Calculations with PBEsol in VASP gave the surface energy and mean nearest-neighbour distance of 9 films with (10-10) faces that contain nitrogen. The table shows the results.

| crystal | crystal structure | film | surface energy (J/m²) | mean nearest-neighbour distance (Å) |
|---|---|---|---|---|
| Li3N(10-10) | P6/mmm | 18.8 Å | 0.565 | 2.0051 |
| Sc2AlGa3N6(10-10) | P31m | 14.8 Å | 1.542 | 1.9283 |
| TiMoN2(10-10) | P-3m1 | 7.4 Å | 2.304 | 2.0680 |
| AlN(10-10) | wurtzite | 16.2 Å | 2.314 | 1.8574 |
| HfN(10-10) | NiAs type | 5.4 Å | 2.338 | 2.1595 |
| NbN(10-10) | NiAs type | 7.7 Å | 2.517 | 2.1372 |
| Zr2NbN3(10-10) | P-3m1 | 5.5 Å | 2.647 | 2.0767 |
| Zr2HfN3(10-10) | P-3m1 | 11.1 Å | 2.785 | 2.1639 |
| ZrHf2CN2(10-10) | P-3m1 | 11.2 Å | 3.095 | 2.1608 |

The surface energy and the mean nearest-neighbour distance tend to rise together. A higher surface energy usually goes with a larger mean nearest-neighbour distance. AlN(10-10) and Li3N(10-10) break the pattern. The surface energy is 2.314 J/m² for AlN(10-10) and 0.565 J/m² for Li3N(10-10). The mean nearest-neighbour distance is 1.8574 Å for AlN(10-10) and 2.0051 Å for Li3N(10-10), so that of AlN(10-10) is smaller. The surface energy ranges from 0.565 J/m² for Li3N(10-10) to 3.095 J/m² for ZrHf2CN2(10-10). A mean surface energy of 2.842 J/m² holds for the 3 crystals that contain zirconium. The other crystals have a mean surface energy of 1.930 J/m².